**Table of band gaps for crystals that contain copper**

We computed the band gaps of 10 crystals that contain copper with SCAN0 in VASP. The values are listed below. We did not relax the structures again. They had already been relaxed with HSE06. The column with the mean atomic mass contains no calculated values. These follow from the formula of each crystal.

| crystal | structure | mean atomic mass (u) | band gap (eV) |
|---|---|---|---|
| Al2CuAgTe4 | P1 | 91.97 | 1.60 |
| CuAgHgSiSe4 | I-4 | 89.50 | 1.62 |
| ZnCuAgSiSe4 | I-4 | 72.60 | 2.26 |
| CdCu2GeS4 | Aem2 | 55.05 | 2.31 |
| CdCu2GeS4 | P1 | 55.05 | 2.43 |
| CdCu2GeS4 | I-42m | 55.05 | 2.57 |
| CdCu2GeS4 | I-4 | 55.05 | 2.67 |
| MgCuAgSiSe4 | I-4 | 67.46 | 2.71 |
| GaCd2CuS4 | I-42m | 60.79 | 2.75 |
| GaCuS2 | I-42d | 49.35 | 3.08 |

Of all entries, GaCuS2 shows the largest band gap, at 3.08 eV, while Al2CuAgTe4 shows the smallest band gap, at 1.60 eV. In most cases, a higher mean atomic mass goes together with a smaller band gap. The trend does not hold for MgCuAgSiSe4 and CdCu2GeS4 (Aem2). Although MgCuAgSiSe4 has the higher mean atomic mass of the two (67.46 u against 55.05 u), its band gap is larger than that of CdCu2GeS4 (Aem2) (2.71 eV against 2.31 eV). The comparison of GaCd2CuS4 with CdCu2GeS4 (P1) gives a further counterexample. The mean atomic mass is higher for GaCd2CuS4 (60.79 u) than for CdCu2GeS4 (P1) (55.05 u), while the band gap is larger for GaCd2CuS4 (2.75 eV) than for CdCu2GeS4 (P1) (2.43 eV). The 6 crystals that contain sulfur have a mean band gap of 2.63 eV, compared with 2.05 eV for the remaining crystals.